# Crystals of space group P6_3/mmc and their volumes per atom

We ran PBEsol+D3(BJ) calculations in VASP for 8 crystals of space group P6_3/mmc. The table shows the resulting volumes per atom. Note the difference: the mean atomic mass is not computed. It is fixed by the formula.

```
crystal  mean atomic mass (u)  volume per atom (Å³)
MoSe2                      85                 18.62
Ti2AlC                     34                 13.16
BN                         12                  8.61
WSe2                      114                 18.76
Tc                         97                 13.68
TaS2                       82                 17.25
Re                        186                 14.28
Ni2Si                      48                 10.30
```

Of all crystals in the table, WSe2 has the largest volume per atom (18.76 Å³). BN has the smallest volume per atom (8.61 Å³). Crystals with a larger volume per atom tend to have a higher mean atomic mass as well.

Take MoSe2 and Re. The volume per atom of MoSe2 is larger (18.62 Å³ vs. 14.28 Å³), but its mean atomic mass is lower (85 u vs. 186 u). This goes against the trend. Compare TaS2 with Tc as well. The volume per atom is 17.25 Å³ for TaS2 and 13.68 Å³ for Tc. So TaS2 has the larger volume per atom. But the mean atomic mass of TaS2 (82 u) is lower than that of Tc (97 u). This is a further exception.